Computed values of maximum zone-centre phonon frequency without LO shift and Young's modulus for crystals that contain magnesium

This table records the maximum zone-centre phonon frequency without LO shift and Young's modulus calculated for 16 crystals that contain magnesium. SIESTA 5.4.2 was used with PBEsol+D3 throughout.

| crystal | structure | max. phonon at Γ, no LO shift (cm⁻¹) | Young's modulus (GPa) |
|---|---|---|---|
| Mg2HgTe2Se | I-4m2 | 283.97 | 29.2 |
| MgGaInSe4 | R3m | 322.38 | 29.8 |
| Mg2TeSe | Pmn2_1 | 309.82 | 33.6 |
| Mg3Te2S | I-4m2 | 329.16 | 34.7 |
| MgCd3Se2S2 | P3m1 | 367.02 | 36.2 |
| Mg4TeSe3 | P-43m | 333.28 | 39.0 |
| Mg4TeS3 | P3m1 | 396.15 | 39.5 |
| MgZnSe2 | P3m1 | 308.36 | 41.5 |
| MgZnSe2 | R3m | 314.10 | 48.9 |
| MgSn3O4 | Amm2 | 560.53 | 57.6 |
| SrMgSe2 | R-3m | 264.26 | 83.2 |
| Mg2Zn3O5 | R3m | 650.65 | 101.4 |
| MgO | zinc blende | 514.73 | 106.7 |
| MgGeN2 | P3m1 | 814.05 | 168.8 |
| MgGa2GeN4 | Pmm2 | 756.32 | 210.4 |
| MgGeN2 | R-3m | 672.68 | 373.9 |

Crystals with a higher maximum zone-centre phonon frequency without LO shift mostly had a higher Young's modulus as well. Mg3Te2S and SrMgSe2 went against this. With a maximum zone-centre phonon frequency without LO shift of 329.16 cm⁻¹, Mg3Te2S exceeded SrMgSe2, at 264.26 cm⁻¹, yet the Young's modulus of Mg3Te2S was 34.7 GPa and thus lower than the 83.2 GPa of SrMgSe2.

The highest Young's modulus in the table, 373.9 GPa, was found for MgGeN2 (R-3m). The lowest, 29.2 GPa, was found for Mg2HgTe2Se. Splitting the table into the 3 crystals that contain germanium and the rest gave mean Young's moduli of 251.0 GPa and 52.4 GPa.